# Table of change in volume per atom and distance to the site's neighbours for point defects in crystals that contain chlorine

The change in volume per atom and distance to the site's neighbours reported here for 15 point defects in crystals that contain chlorine are calculated values. I obtained them with MACE-MPA-0+D3(BJ), as implemented in MACE 0.3.16, and list them in the table.

```
crystal      crystal structure                                                             defect  change in volume (%)  mean distance to neighbours (Å)
Cd2Hg2I5Cl3               Pmm2                                         Al-doped, cell of 24 atoms                -0.955                           2.5598
KCl                  rock salt                                                            12.5% O                -4.217                           2.9015
MgCdCl4                   C2/m                                         Li-doped, cell of 36 atoms                -0.661                           2.5842
PaCl5                     C2/c                                                             25% Hf                -3.153                           2.5606
CaCl2                     Pnnm                                                              25% S                -1.837                           2.7881
KNa4Cl5                   R-3m                                         Li-doped, cell of 30 atoms                -1.840                           2.6798
MgCl2                CdI2 type  S-doped, +1% biaxial strain in the (0001) plane, cell of 54 atoms                 1.436                           2.4010
Ir2Br3Cl3                   Pm                                          S-doped, cell of 32 atoms                -0.524                           2.2257
Sn2AsPCl2                   Pm                                                            12.5% S                -0.647                           2.5519
SbI3Cl8                    P-1                                                           16.7% Se                -1.548                           2.6119
LiInAsCl                   R3m                                          I-doped, cell of 28 atoms                 2.147                           2.8185
KNbCl6                    P2_1                                         Ta-doped, cell of 32 atoms                 0.189                           2.3647
CsCl                 rock salt                                         Te-doped, cell of 32 atoms                 2.447                           3.6303
Cs2NaLaCl6               Fm-3m                                         Te-doped, cell of 30 atoms                 3.542                           3.0378
ZrCl4                     P2/c                                          S-doped, cell of 30 atoms                -0.178                           2.4634
```

Knowing the distance to the site's neighbours of a crystal here gives no clear indication of its change in volume per atom.